**Results for crystals that contain oxygen: longitudinal speed of sound, shear modulus and transverse speed of sound**

The following table holds results for 20 crystals that contain oxygen, namely their longitudinal speed of sound, shear modulus and transverse speed of sound. These were computed with MACE-MPA-0 in MACE.

| crystal | structure | longitudinal speed of sound (km/s) | shear modulus (GPa) | transverse speed of sound (km/s) |
|---|---|---|---|---|
| TiSiO4 | Pmn2_1 | 10.16 | 144.1 | 5.887 |
| LuSc2TaO7 | C222_1 | 6.26 | 89.4 | 3.568 |
| Ba2GaSbO6 | P4/mmm | 5.78 | 77.1 | 3.386 |
| TaSO | Cmmm | 5.69 | 75.3 | 3.033 |
| TaPO5 | P4/nmm | 6.13 | 68.7 | 3.485 |
| SrTiO3 | R3m | 6.60 | 63.6 | 3.593 |
| TaNbCr2O8 | C222 | 6.78 | 63.2 | 3.361 |
| CdSi2SnO7 | C2 | 6.82 | 60.4 | 3.519 |
| Hf2Ti4SiGeO16 | I222 | 6.92 | 58.1 | 3.313 |
| Be2AlGa3O8 | Pm | 7.36 | 55.7 | 3.739 |
| MgZn3Sn2O8 | R-3m | 6.18 | 53.6 | 3.027 |
| Sr2HfRuO6 | C2/m | 5.75 | 53.4 | 2.787 |
| EuHfSO2 | P4/mmm | 4.72 | 51.8 | 2.615 |
| AlInCu2O4 | C2/m | 6.11 | 51.7 | 3.036 |
| NaLaPb2O6 | P4/mmm | 5.06 | 49.9 | 2.618 |
| SrCdSn2O6 | R3 | 5.32 | 44.7 | 2.692 |
| MgZn3Cd2O6 | P1 | 5.18 | 30.5 | 2.368 |
| Mg2ZnHg3O6 | C2/m | 3.98 | 27.8 | 1.869 |
| Cs2NaCuO2 | C2/m | 2.53 | 5.5 | 1.269 |
| Cs6I4O | R-3c | 2.05 | 5.1 | 1.147 |

The two ends of the transverse speed of sound column are TiSiO4, whose value of 5.887 km/s is the highest, and Cs6I4O, whose value of 1.147 km/s is the lowest. In this table, a higher transverse speed of sound mostly goes along with a higher longitudinal speed of sound. This does not hold for LuSc2TaO7 and Hf2Ti4SiGeO16. Although LuSc2TaO7 has the higher transverse speed of sound of the two (3.568 km/s against 3.313 km/s), its longitudinal speed of sound is lower, at 6.26 km/s against 6.92 km/s.